Change in volume per atom, substitution energy and distance to the site's neighbours across niobium-doped crystals

Take 8 niobium-doped crystals. Their change in volume per atom, substitution energy and distance to the site's neighbours, as listed below, were obtained from MACE-MPA-0 calculations in MACE 0.3.16.

| crystal | crystal structure | defect | change in volume (%) | substitution energy (eV) | mean distance to neighbours (Å) |
|---|---|---|---|---|---|
| WMoSi4 | P4/mmm | Nb-doped, cell of 24 atoms | 0.67 | -0.4 | 2.65 |
| HfTi3C3N | R3m | Nb-doped, cell of 32 atoms | 0.61 | 0.4 | 2.22 |
| ZrTi3Si8 | Cm | Nb-doped, cell of 24 atoms | 0.64 | 0.4 | 2.71 |
| W3MoSi8 | P2/m | Nb-doped, cell of 24 atoms | 0.77 | -0.3 | 2.64 |
| Ni | fcc | Nb-doped, cell of 27 atoms | 2.36 | -0.8 | 2.54 |
| Ta4Ru3W | I4/mmm | Nb-doped, cell of 32 atoms | 0.11 | 0.2 | 2.77 |
| ZrTiCoSi2 | I-4m2 | Nb-doped, cell of 25 atoms | -1.12 | 1.4 | 3.07 |
| HfTiPb2O6 | Amm2 | Nb-doped, cell of 40 atoms | -0.72 | 2.7 | 2.04 |

In the table, Nb-doped Ni has the largest change in volume per atom. That value is 2.36 %. At the other end sits Nb-doped ZrTiCoSi2, with -1.12 %. Now compare the change in volume per atom with the substitution energy. Crystals whose change in volume per atom is larger mostly have a lower substitution energy. This is a tendency, not a strict rule. Not every pair follows this. For Nb-doped ZrTi3Si8, the change in volume per atom is 0.64 %, above the 0.11 % of Nb-doped Ta4Ru3W. But the substitution energy of Nb-doped ZrTi3Si8 is 0.4 eV, which is higher than the 0.2 eV of Nb-doped Ta4Ru3W. Now split the table. 4 crystals contain titanium. Their mean change in volume per atom is -0.15 %. The others average 0.98 %.